Here are 9 crystals that contain phosphorus with their density, formation energy and mean nearest-neighbour distance, calculated with r2SCAN using VASP 6.6.1. Keep in mind that the mean atomic mass comes from the formula, not from the calculations.

\begin{tabular}{lrrrr}
\hline
crystal & density (g/cm³) & formation energy (eV/atom) & mean atomic mass (u) & mean nearest-neighbour distance (Å) \\
\hline
AlSb2AsP2 (P3m1) & 3.735 & -0.0651 & 68 & 2.5054 \\
In4Sb2AsP (Pc) & 5.402 & -0.2665 & 101 & 2.6529 \\
SnPbPBr (P2/m) & 6.361 & -0.3995 & 109 & 2.9310 \\
Ga2AsP (Pm) & 4.753 & -0.4834 & 61 & 2.3831 \\
CrMoP2 (P-3m1) & 6.524 & -0.5070 & 52 & 2.3601 \\
AlGaPN (Pmn2\_1) & 3.857 & -0.5717 & 35 & 2.0240 \\
Al5As3P2 (R3m) & 3.200 & -0.6704 & 42 & 2.4034 \\
TaNb3P3N (Pm) & 8.017 & -0.9704 & 71 & 2.4142 \\
KPH2SO3 (Cm) & 2.224 & -1.6620 & 19 & 1.4885 \\
\hline
\end{tabular}

Where the mean nearest-neighbour distance is larger, the formation energy tends to be higher too. TaNb3P3N doesn't follow this. Its mean nearest-neighbour distance is larger than that of CrMoP2 (2.4142 Å against 2.3601 Å), yet its formation energy, -0.9704 eV/atom, is lower than the -0.5070 eV/atom of CrMoP2. Taking the 4 crystals that contain arsenic, the mean formation energy is -0.3714 eV/atom, against -0.8221 eV/atom for the rest.